The table lists 14 point defects in crystals that contain hafnium. For each crystal it gives the distance to the site's neighbours and density of states near the Fermi level. All values were calculated with PBE in GPAW.

```
crystal	crystal structure	defect	mean distance to neighbours (Å)	DOS within 0.4 eV of the Fermi level (states/eV per atom)
HfTeS2	–	12.5% Bi, sheet	2.998	0.174
Hf2InC	P6_3/mmc	12.5% Sn, +1.5% biaxial strain in the (0001) plane	3.259	0.265
Hf2TiNbN4	Pmn2_1	25% Na	2.319	0.277
HfTaSe4	–	4.17% Cl, sheet	2.739	0.302
HfN	rock salt	S-doped, cell of 32 atoms	2.467	0.309
Hf3Nb3C5	Cm	6.67% B	2.295	0.313
HfTi3Si8	Amm2	12.5% In	2.913	0.314
Zr2HfTiN4	Cmmm	25% C	2.247	0.323
HfTiN2	P-3m1	25% C	2.251	0.330
HfTiSi2	P2_1/m	25% Zr, +3% biaxial strain in the (100) plane	2.761	0.411
HfTaSi	Fmmm	25% Nb	3.100	0.541
HfPd2	I4/mmm	20% Y, +2.4% biaxial strain in the (001) plane	2.960	0.604
Hf2Cu	I4/mmm	Zr-doped, cell of 27 atoms	3.051	0.605
HfGe	P-3m1	25% As	2.553	0.717
```

Knowing the density of states near the Fermi level does not help to predict the distance to the site's neighbours for these crystals. Split the table by whether the crystals contain nitrogen. The 4 that do have a mean distance to the site's neighbours of 2.321 Å. The rest have 2.863 Å. Of all crystals here, Hf2InC with 12.5% Sn has the largest distance to the site's neighbours. Its value is 3.259 Å. The smallest distance to the site's neighbours is that of Zr2HfTiN4 with 25% C, at 2.247 Å.